### Films with (100) faces: mean nearest-neighbour distance and surface energy

The values of mean nearest-neighbour distance and surface energy in this table are calculated, not measured. They come from MACE-MPA-0 runs in MACE 0.3.16 for 11 films with (100) faces.

```
crystal,crystal structure,film,mean nearest-neighbour distance (Å),surface energy (J/m²)
TiTaRu2(100),Pmma,6.7 Å,2.6561,2.0
Ni2Si(100),Pnma,7.5 Å,2.3258,1.9
Ti2Si3Ge(100),C2,6.4 Å,2.5614,1.7
Co2SiGe(100),P2_1,13.6 Å,2.3341,1.4
Sr2TiSnO6(100),I4/m,11.3 Å,2.0660,1.0
TiO2(100),C2/m,17.6 Å,1.8626,0.7
NaYBi(100),I4/mmm,4.5 Å,3.1334,0.6
Ta2O5(100),Cmmm,7.7 Å,1.9121,0.6
KNaSe(100),Pnma,8.1 Å,2.9766,0.4
GaInO3(100),C2/m,12.9 Å,1.9284,0.4
Cd3TeSeS(100),Imm2,6.5 Å,2.6250,0.3
```

TiTaRu2(100) has the highest surface energy in the table, at 2.0 J/m². Cd3TeSeS(100) has the lowest, at 0.3 J/m². Knowing the surface energy of a crystal in this table says little about its mean nearest-neighbour distance. The mean surface energy is 1.7 J/m² for the 3 crystals that contain silicon. It is 0.8 J/m² for the remaining ones.